## Results for crystals that contain oxygen: volume per atom, density and band gap

The volume per atom, density and band gap of 13 crystals that contain oxygen are listed below. They were computed with SIESTA, using revPBE.

| crystal | structure | volume per atom (Å³) | density (g/cm³) | band gap (eV) |
|---|---|---|---|---|
| Na2TaNbO6 | R3 | 12.579 | 5.489 | 2.6 |
| HgAs2O6 | P-31m | 12.405 | 6.640 | 0.8 |
| Zr2SnPbO6 | P4/mmm | 14.809 | 6.777 | 2.1 |
| BaSrTi2O6 | Pmm2 | 13.073 | 5.293 | 1.8 |
| SnPbO3 | cubic perovskite | 14.660 | 8.470 | 0.3 |
| NbRu3O8 | Cmmm | 11.207 | 6.471 | 0.0 |
| FeNiO3 | R32 | 9.805 | 5.505 | 0.0 |
| BaSrZrTiO6 | Pmmm | 13.966 | 5.470 | 2.2 |
| RbZr2InO6 | I-42m | 14.053 | 5.657 | 1.5 |
| VMoO5 | I4mm | 16.932 | 3.179 | 0.0 |
| Ba2ZrTiO6 | Amm2 | 14.739 | 5.743 | 2.8 |
| TaGaO4 | Cmc2_1 | 13.234 | 6.580 | 2.4 |
| BaTi3Pb2O9 | P3m1 | 13.473 | 6.896 | 2.7 |

The density of SnPbO3 is 8.470 g/cm³, the highest in the table. The density of VMoO5 is 3.179 g/cm³, the lowest. No clear link between the band gap and the density can be seen here. Among the crystals, 3 contain lead. Their mean density is 7.381 g/cm³, against 5.603 g/cm³ for the rest.